### Ionisation energy, electron affinity and minimum direct gap for a set of sheets that contain cadmium

Listed here are 7 sheets that contain cadmium with their ionisation energy, electron affinity and minimum direct gap, all calculated at the PBEsol+D3(BJ) level using GPAW. The geometries used here come from an earlier relaxation with PBE+D3(BJ).

| crystal | form | ionisation energy (eV) | electron affinity (eV) | minimum direct gap (eV) |
|---|---|---|---|---|
| Cd2HgCl6 | single layer | 7.708 | 4.8 | 2.9 |
| Cd3HgBr3Cl5 | single layer | 7.390 | 4.7 | 2.7 |
| ZnCd2Cl6 | 2 layers | 7.886 | 4.2 | 3.7 |
| CaCdCl4 | 2 layers | 8.010 | 4.2 | 3.9 |
| MgCdCl4 | 2 layers | 7.878 | 3.9 | 4.0 |
| ZnCdCl4 | single layer | 7.903 | 3.8 | 4.1 |
| CdI2 | single layer | 6.199 | 3.6 | 2.8 |

Of these crystals, ZnCdCl4 has the largest minimum direct gap, at 4.1 eV, whilst Cd3HgBr3Cl5 has the smallest minimum direct gap, at 2.7 eV. The ionisation energy generally follows the minimum direct gap: where one is larger, the other is usually higher. Not every pair fits. MgCdCl4 has a minimum direct gap of 4.0 eV and ZnCd2Cl6 one of 3.7 eV, yet the ionisation energy of MgCdCl4 (7.878 eV) is lower than that of ZnCd2Cl6 (7.886 eV).